Below are density of states near the Fermi level and work function of 14 films with (110) faces. None of the values is measured. They were computed in VASP with LDA. The structures were relaxed beforehand with PBEsol.

```
crystal         crystal structure                    film  DOS within 0.2 eV of the Fermi level (states/eV per atom)  work function (eV)
LiAl(110)                   Fd-3m                   4.5 Å                                                       0.33                 3.8
Zr2CN(110)                 P4/mmm                  11.5 Å                                                       0.25                 3.2
AlCo(110)               CsCl type                   6.0 Å                                                       0.88                 5.1
LaNi2SiGe(110)               I4mm                   6.2 Å                                                       0.67                 4.0
TiAlNiRu(110)                P4mm                   6.4 Å                                                       0.49                 4.8
AlCoCu(110)                  I4mm                  10.0 Å                                                       0.77                 5.0
HfW(110)                CsCl type                   7.0 Å                                                       1.33                 4.8
RuSi(110)               CsCl type                   4.1 Å                                                       0.82                 5.1
NiCu(110)                  P4/mmm                  10.5 Å                                                       1.66                 5.2
TiAlRu2(110)              Heusler                  17.0 Å                                                       0.75                 4.9
MgAu(110)               CsCl type                  16.1 Å                                                       0.32                 4.3
LaSe(110)                       –  8 Å, La at the surface                                                       0.66                 2.8
NbVN2(110)                 Cmc2_1                  11.8 Å                                                       0.52                 3.2
NiW(110)                   P4/mmm                  11.3 Å                                                       0.92                 4.7
```

The density of states near the Fermi level spans from 0.25 states/eV per atom for Zr2CN(110) to 1.66 states/eV per atom for NiCu(110). The density of states near the Fermi level and the work function tend to rise together. Crystals with a higher density of states near the Fermi level mostly have a larger work function. The trend fails for LaSe(110) and MgAu(110). By density of states near the Fermi level, LaSe(110) is ahead: 0.66 states/eV per atom against 0.32 states/eV per atom. By work function, the result is smaller for LaSe(110): 2.8 eV against 4.3 eV.